The following table reports calculated values of the defect formation energy, maximum shift of a host atom and outward shift of the neighbours for 16 point defects in crystals that contain phosphorus, obtained at the PET-OMat-S level in UPET.

```
crystal	crystal structure	defect	defect formation energy (eV)	max. shift of a host atom (Å)	mean outward shift of neighbours (Å)
AlIn5SbAs3P2	P1	P vacancy (next to 4 In), cell of 35 atoms	2.093	0.636	-0.15
MnP	Pnma	Mn-on-P antisite, cell of 32 atoms	3.836	0.136	0.00
GaIn6P7	R3m	P vacancy (site 2 of 7), cell of 41 atoms	2.084	0.216	-0.19
In2AsP	R3m	P vacancy, cell of 27 atoms	2.146	0.565	-0.13
GaInSbP	R3m	P-on-Sb antisite, cell of 28 atoms	-0.626	0.222	-0.21
GaAlP2	P3m1	Al vacancy (site 3 of 3), cell of 35 atoms	4.827	0.164	-0.07
Zr2As3P	Pm	P vacancy (7-fold site), cell of 23 atoms	2.265	0.136	0.03
Al2PN	R3m	P-on-Al antisite (4-fold site), cell of 28 atoms	1.583	0.232	-0.23
Al3GaAs2P2	Pm	P-on-Al antisite (site 3 of 3), cell of 32 atoms	2.874	0.083	0.04
Al3As2P	P3m1	As-on-P antisite, cell of 24 atoms	0.255	0.074	0.06
B2PN	P3m1	P-on-B antisite (3-fold site), cell of 36 atoms	2.657	0.360	0.36
ZrCuSiP	P4/nmm	Si vacancy, cell of 31 atoms	2.045	0.050	0.01
Al2In5P5N2	Imm2	Al vacancy (next to 4 P), cell of 27 atoms	4.123	1.587	-0.44
AlInB2P4	R3m	Al vacancy, cell of 31 atoms	2.545	0.351	-0.27
Al4CdP4Se	R3m	P-on-Al antisite (site 1 of 4), cell of 40 atoms	2.745	0.114	0.00
GaP	C2/m	P vacancy, −1% biaxial strain in the (11-20) plane, cell of 35 atoms	1.520	0.600	-0.18
```

The highest defect formation energy in the set belongs to the Al vacancy in GaAlP2 (4.827 eV), and the lowest to the P-on-Sb antisite in GaInSbP (−0.626 eV). The outward shifts of the neighbours do not follow the defect formation energies in any recognisable way across these crystals.

The defects are neutral, and their energies refer to atoms exchanged with the pure elements.